The lattice parameter c and volume per atom of crystals of space group R-3m that contain nitrogen, as calculated

The following table holds calculated values of the lattice parameter c and volume per atom for 7 crystals of space group R-3m that contain nitrogen. The calculations were done with TM in VASP.

```
crystal  c (Å)  volume per atom (Å³)
NbAgN2   18.92                  13.3
NbAuN2   18.74                  13.2
NbCuN2   17.50                  12.3
MgZrN2   15.33                  11.4
MgHfN2   15.27                  11.1
MgTiN2   14.92                   9.8
MgCN2    14.16                  10.7
```

The volume per atom ranges from 9.8 Å³ for MgTiN2 to 13.3 Å³ for NbAgN2. The lattice parameter c and the volume per atom broadly rise together: the crystals with a larger lattice parameter c mostly have a larger volume per atom. Against this tendency, MgTiN2 has a larger lattice parameter c than MgCN2 (14.92 Å against 14.16 Å) and still a smaller volume per atom (9.8 Å³ against 10.7 Å³). For the 3 crystals that contain niobium, the mean volume per atom is 12.9 Å³. For the remaining ones, it is 10.8 Å³. When one element is exchanged for heavier members of the same group, as in MgTiN2 9.8 Å³, MgZrN2 11.4 Å³, MgHfN2 11.1 Å³, the volume per atom does not rise or fall throughout.